### Elastic constant C33, density, Young's modulus and elastic constant C12 in crystals that contain niobium

I ran r2SCAN calculations in VASP 6.6.1 for 10 crystals that contain niobium, and the table collects the resulting elastic constant C33, density, Young's modulus and elastic constant C12.

```
crystal    structure  C33 (GPa)  density (g/cm³)  Young's modulus (GPa)  C12 (GPa)
LaNbGe2O8      I-4m2     407.83             5.49                  169.2       60.7
NbAl5Pt2      I4/mmm     241.48             8.40                  185.0       86.0
TiNbSi2       P4/mmm     307.61             4.87                  126.3      158.0
Nb4W5          P-3m1     362.46            14.23                  246.5      195.8
NbS           I4_1md     279.47             6.66                  260.0      135.4
NbAl5Ni2      I4/mmm     246.16             5.21                  241.3       70.0
NbMoN2         P-6m2     736.80             8.59                  493.8      177.6
NbCu3Se4       I-42m      89.06             5.71                   44.3       63.9
NbCu3S4        I-42m     106.39             4.58                   57.6       75.3
NbCu3Te4       I-42m      70.80             6.10                   36.1       51.8
```

I see a general tendency for the Young's modulus to be higher when the elastic constant C33 is higher. It is a tendency, not a law. The rule does not hold for LaNbGe2O8 compared with NbS. Its elastic constant C33 is higher (407.83 GPa versus 279.47 GPa), but its Young's modulus is lower (169.2 GPa versus 260.0 GPa). On average, the elastic constant C33 is 88.75 GPa for the 3 crystals that contain copper and 368.83 GPa for the rest.